## Calculated density and volume per atom of crystals of four elements

In this section I turn to 7 crystals of four elements. Their density and volume per atom, as listed below, come from calculations with PET-OMat-S+D3(BJ) that I carried out in UPET. Note that only the mean atomic mass is not calculated here: it is determined by the formula.

```
crystal,mean atomic mass (u),density (g/cm³),volume per atom (Å³)
PbBiClO2 (Cmcm),96.73,8.19,19.62
Ti2GaNi2P (R3m),52.30,6.20,14.01
GeSnSb4Se8 (Cm),93.58,5.94,26.16
Y2ScGaN4 (C2/m),43.56,5.81,12.46
AlGaCu2S4 (I-4),44.00,4.01,18.22
AlB3As2P2 (Cm),33.90,3.88,14.50
KNaNiF4 (I4mm),28.11,3.31,14.12
```

No crystal in the table exceeds PbBiClO2 in density (8.19 g/cm³), and none falls below KNaNiF4 (3.31 g/cm³). I find that mean atomic mass and density tend to rise together: where the mean atomic mass is higher, the density is usually higher as well. A counterexample: GeSnSb4Se8 (mean atomic mass 93.58 u, density 5.94 g/cm³) and Ti2GaNi2P (mean atomic mass 52.30 u, density 6.20 g/cm³). The mean atomic mass of GeSnSb4Se8 is higher, yet its density is lower. One might expect GeSnSb4Se8, with its heavier atoms, to be denser than Ti2GaNi2P. It is not, because each atom in GeSnSb4Se8 occupies 26.16 Å³, compared with 14.01 Å³ in Ti2GaNi2P, and this extra volume more than offsets the extra mass.